## Computed maximum lasting d-shell moment, Sommerfeld coefficient and quasiparticle mass enhancement for crystals of the Cu3Au type

The maximum lasting d-shell moment, Sommerfeld coefficient and quasiparticle mass enhancement given here for 10 crystals of the Cu3Au type are results of PBEsol+DMFT calculations run in w2dynamics. All crystal structures had previously been relaxed using r2SCAN. The DMFT results are for the paramagnetic state at 600 K. The mean atomic mass follows from the chemical formula alone.

| crystal | max. lasting moment of a d shell (μB) | mean atomic mass (u) | Sommerfeld coefficient γ (mJ/(K²·mol of atoms)) | mass enhancement |
|---|---|---|---|---|
| CoCu3 | 1.486 | 62.4 | 2.803 | 5.26 |
| Ni3Pt | 0.327 | 92.8 | 10.246 | 2.02 |
| Ti3In | 0.291 | 64.6 | 3.055 | 1.32 |
| GaRu3 | 0.279 | 93.2 | 5.284 | 1.36 |
| Ti3Al | 0.225 | 42.6 | 2.995 | 1.26 |
| Ti3Ga | 0.216 | 53.3 | 2.699 | 1.26 |
| NbAl3 | 0.105 | 43.5 | 1.332 | 1.07 |
| TiNi3 | 0.074 | 56.0 | 0.882 | 1.19 |
| NbRh3 | 0.033 | 100.4 | 1.442 | 1.15 |
| Rh3Sb | 0.033 | 107.6 | 1.128 | 1.17 |

Along the series Ti3Al 0.225 μB, Ti3Ga 0.216 μB, Ti3In 0.291 μB, the steps down the group change the maximum lasting d-shell moment in both directions. A larger maximum lasting d-shell moment mostly goes with a larger quasiparticle mass enhancement in this table. An exception appears when NbAl3 is compared with Rh3Sb. With a maximum lasting d-shell moment of 0.105 μB against 0.033 μB, NbAl3 has the larger maximum lasting d-shell moment, while its quasiparticle mass enhancement (1.07) is smaller than that of Rh3Sb (1.17).